Point defects in crystals that contain barium and their calculated outward shift of the neighbours, defect formation energy and maximum shift of a host atom

Calculations with SevenNet-l3i5 in SevenNet give the outward shift of the neighbours, defect formation energy and maximum shift of a host atom for the 7 point defects in crystals that contain barium in the table below.

| crystal | crystal structure | defect | mean outward shift of neighbours (Å) | defect formation energy (eV) | max. shift of a host atom (Å) |
|---|---|---|---|---|---|
| BaSrO2 | C2/m | Ba-on-Sr antisite, −3.6% biaxial strain in the (11-20) plane, cell of 36 atoms | 0.1 | 0.8 | 0.10 |
| BaZnAsF | P4/nmm | Zn vacancy, cell of 31 atoms | 0.0 | 1.2 | 0.18 |
| Ba2SrTi3O9 | Pm | Ti-on-Ba antisite (site 2 of 2), cell of 30 atoms | 0.0 | 2.5 | 0.44 |
| BaInAuAs2 | P3m1 | Ba vacancy, cell of 29 atoms | 0.0 | 3.2 | 0.12 |
| Ba2ZrSnO6 | P4/mmm | O vacancy (next to 1 Sn and 1 Zr), cell of 29 atoms | 0.0 | 4.2 | 0.34 |
| Ba2ZrTiO6 | Fm-3m | O vacancy, cell of 29 atoms | 0.1 | 5.6 | 0.11 |
| BaZrO3 | Cmmm | O vacancy (site 1 of 2), +1.2% biaxial strain in the (110) plane, cell of 29 atoms | 0.0 | 6.4 | 0.14 |

The maximum shift of a host atom ranges from 0.10 Å for the Ba-on-Sr antisite in BaSrO2 up to 0.44 Å for the Ti-on-Ba antisite in Ba2SrTi3O9. If we compare two crystals, the one with the larger outward shift of the neighbours will in most cases have the smaller maximum shift of a host atom. Each defect is neutral, and its energy assumes that atoms are exchanged with the pure elements.